### Data on crystals of space group Pnma: mean nearest-neighbour distance, shear modulus and transverse speed of sound

The table below gives the mean nearest-neighbour distance, shear modulus and transverse speed of sound of 8 crystals of space group Pnma, calculated with PET-OMAD-S in UPET 0.3.1. The mean atomic mass is not a calculated result but follows from the formula.

| crystal | mean nearest-neighbour distance (Å) | mean atomic mass (u) | shear modulus (GPa) | transverse speed of sound (km/s) |
|---|---|---|---|---|
| TiB | 2.07 | 29.3 | 163 | 5.90 |
| HfNiSi | 2.45 | 88.4 | 100 | 3.12 |
| HfPdSi | 2.55 | 104.3 | 90 | 2.86 |
| ZrO2 | 1.99 | 41.1 | 23 | 2.67 |
| HfPtSi | 2.55 | 133.9 | 93 | 2.57 |
| Mg2Ge | 2.71 | 40.4 | 22 | 2.52 |
| LuScS3 | 2.55 | 63.2 | 32 | 2.51 |
| LiAgS | 2.40 | 49.0 | 12 | 1.61 |

Where the shear modulus is higher, the transverse speed of sound is generally higher too. Compare HfPtSi with HfPdSi: the shear modulus is 93 GPa for HfPtSi and 90 GPa for HfPdSi, so higher for HfPtSi, whereas the transverse speed of sound of HfPtSi, 2.57 km/s, is lower than that of HfPdSi, 2.86 km/s.

Down the group the shear modulus changes direction along the way (HfNiSi 100 GPa, HfPdSi 90 GPa, HfPtSi 93 GPa). Of the crystals listed, TiB has the highest shear modulus (163 GPa) and LiAgS the lowest shear modulus (12 GPa).